The table lists the density and density of states near the Fermi level of 17 crystals of space group P4/mmm, calculated with r2SCAN+D3(BJ) in the unnamed code.

| crystal | density (g/cm³) | DOS within 0.2 eV of the Fermi level (states/eV per atom) |
|---|---|---|
| TiAlRu2 | 8.423 | 0.577 |
| TaNbC2 | 11.175 | 0.322 |
| Ti2CuRu | 7.678 | 0.899 |
| InAg6Sn | 10.064 | 0.291 |
| Zr4AgAu | 8.885 | 0.488 |
| LaCuMo2O6 | 6.728 | 0.390 |
| Ti4Al5Ag | 4.569 | 0.643 |
| Ta2Al5Cu | 7.644 | 0.480 |
| TiNbCN | 6.706 | 0.371 |
| TaMoC2 | 11.737 | 0.443 |
| InAuO2 | 9.739 | 0.355 |
| TiNbAsC | 6.735 | 0.528 |
| TiNbPC | 5.833 | 0.476 |
| NbRh | 10.552 | 0.770 |
| ScAuO2 | 8.081 | 0.471 |
| Ta2Al5Ag | 7.847 | 0.529 |
| Ta2Al5Pt | 9.209 | 0.746 |

We found no systematic connection between the density and the density of states near the Fermi level here. The crystals Ti2CuRu and Ta2Al5Cu had nearly the same density (7.678 g/cm³ and 7.644 g/cm³) but clearly different values of density of states near the Fermi level (0.899 states/eV per atom and 0.480 states/eV per atom).